This table covers elastic constant C12, elastic constant C11, volume per atom and transverse speed of sound for 6 crystals of two elements. The numbers come from calculations. They were run in SIESTA with LDA.

\begin{tabular}{lrrrrr}
\hline
crystal & structure & C12 (GPa) & C11 (GPa) & volume per atom (Å³) & transverse speed of sound (km/s) \\
\hline
In4Pt & Im-3m & 61.8 & 110.20 & 24.1 & 1.818 \\
Mg2Pd & antifluorite & 44.2 & 106.58 & 19.8 & 2.211 \\
Sc3Hf & P-6m2 & 51.6 & 134.91 & 21.8 & 2.586 \\
MgS & zinc blende & 52.1 & 70.92 & 22.4 & 2.896 \\
VFe3 & Cu3Au type & 252.1 & 404.07 & 10.4 & 3.945 \\
NbP & I4\_1md & 181.3 & 354.94 & 15.4 & 4.101 \\
\hline
\end{tabular}

There is an inverse trend here. Where the elastic constant C11 is higher, the volume per atom is mostly smaller. Not every pair fits. In4Pt has the higher elastic constant C11, 110.20 GPa compared with 106.58 GPa for Mg2Pd. Its volume per atom, 24.1 Å³, is larger than the 19.8 Å³ of Mg2Pd. Among these crystals, In4Pt has the largest volume per atom. VFe3 has the smallest one. With LDA, calculated volumes are usually slightly below measured ones. The densities are therefore slightly too high.